Table of elastic constant C44, estimated Vickers hardness and volume per atom for crystals that contain indium

Listed below are 8 crystals that contain indium with their elastic constant C44, estimated Vickers hardness and volume per atom. All values were calculated with PET-MAD-S 1.6 in UPET.

| crystal | C44 (GPa) | estimated Vickers hardness (GPa) | volume per atom (Å³) |
|---|---|---|---|
| In6PN5 (P3m1) | 38.8 | 7 | 16.96 |
| Ga4InAsP4 (R3m) | 37.2 | 6 | 21.82 |
| InSiP (R3m) | 31.7 | 6 | 23.73 |
| AlInP2 (P3m1) | 29.9 | 6 | 23.04 |
| AlInAs2 (P3m1) | 26.1 | 5 | 25.59 |
| AlInAs2 (P-4m2) | 41.6 | 5 | 25.51 |
| Ga2In2SbAs3 (R3m) | 25.4 | 4 | 27.14 |
| Al2In4Sb5P (P3m1) | 18.9 | 3 | 31.45 |

The volume per atom ranges from 16.96 Å³ for In6PN5 to 31.45 Å³ for Al2In4Sb5P. The volume per atom and the estimated Vickers hardness broadly run in opposite directions: the crystals with a larger volume per atom mostly have a lower estimated Vickers hardness. The 4 crystals that contain aluminium have a mean volume per atom of 26.40 Å³, and the others one of 22.41 Å³.

It should be kept in mind that these calculations do not establish whether every crystal listed can be made. Some are known only on paper.